The values in the table are computed ones: the surface energy and work function of 11 films with (010) faces that contain antimony, from PBE runs in Quantum ESPRESSO 7.5.

| crystal | crystal structure | film | surface energy (J/m²) | work function (eV) |
|---|---|---|---|---|
| CaSb2(010) | P2_1/m | 6.4 Å | 0.65 | 3.988 |
| Bi3Sb(010) | Cm | 6.8 Å | 0.37 | 4.016 |
| Sn5Sb(010) | Cm | 9.1 Å | 0.36 | 4.100 |
| BiSb(010) | P2_1/m | 8.9 Å | 0.30 | 4.108 |
| InSb(010) | Pmmn | 15.2 Å | 0.25 | 4.256 |
| InAlSb2(010) | Cm | 11.5 Å | 0.24 | 4.285 |
| GaIn2Sb2P(010) | Imm2 | 20.0 Å | 0.38 | 4.450 |
| Al2Ni3Sb2(010) | Cm | 3.9 Å | 1.11 | 4.472 |
| GaIn2Sb2As(010) | Imm2 | 13.5 Å | 0.37 | 4.474 |
| Ge2Sb2Te5(010) | Cm | 9.2 Å | 0.18 | 4.684 |
| BiSb3Te3Se3(010) | Cm | 6.3 Å | 0.36 | 4.724 |

For this set of crystals there is no obvious connection between the work function and the surface energy. GaIn2Sb2P(010) and Al2Ni3Sb2(010) have almost the same work function, 4.450 eV and 4.472 eV, but their surface energy differs clearly, 0.38 J/m² against 1.11 J/m².